**Crystals that contain germanium: bulk modulus, mean nearest-neighbour distance, Poisson's ratio and shear modulus**

The table below lists the bulk modulus, mean nearest-neighbour distance, Poisson's ratio and shear modulus of 8 crystals that contain germanium, all calculated with Tersoff in LAMMPS.

<table>
<tr><th>crystal</th><th>structure</th><th>bulk modulus (GPa)</th><th>mean nearest-neighbour distance (Å)</th><th>Poisson's ratio</th><th>shear modulus (GPa)</th></tr>
<tr><td>Si11Ge</td><td>C2</td><td>95.79</td><td>2.36</td><td>0.268</td><td>53</td></tr>
<tr><td>Si7Ge3</td><td>Imm2</td><td>90.72</td><td>2.37</td><td>0.249</td><td>55</td></tr>
<tr><td>Si9Ge5</td><td>Cm</td><td>89.44</td><td>2.37</td><td>0.244</td><td>55</td></tr>
<tr><td>Si5Ge3</td><td>P-43m</td><td>89.05</td><td>2.38</td><td>0.242</td><td>56</td></tr>
<tr><td>SiGe</td><td>Pmma</td><td>86.27</td><td>2.38</td><td>0.234</td><td>56</td></tr>
<tr><td>SiGe</td><td>P3m1</td><td>86.23</td><td>2.39</td><td>0.234</td><td>56</td></tr>
<tr><td>SiGe7</td><td>Amm2</td><td>70.73</td><td>2.43</td><td>0.252</td><td>42</td></tr>
<tr><td>SiGe11</td><td>Cm</td><td>77.46</td><td>2.43</td><td>0.201</td><td>58</td></tr>
</table>

By and large, the higher the Poisson's ratio, the lower the shear modulus. Si11Ge and SiGe7 go against this tendency. Si11Ge has the higher Poisson's ratio (0.268 against 0.252), yet its shear modulus is higher than that of SiGe7: 53 GPa compared with 42 GPa. Si11Ge tops the list for Poisson's ratio with 0.268, while SiGe11 comes last with 0.201.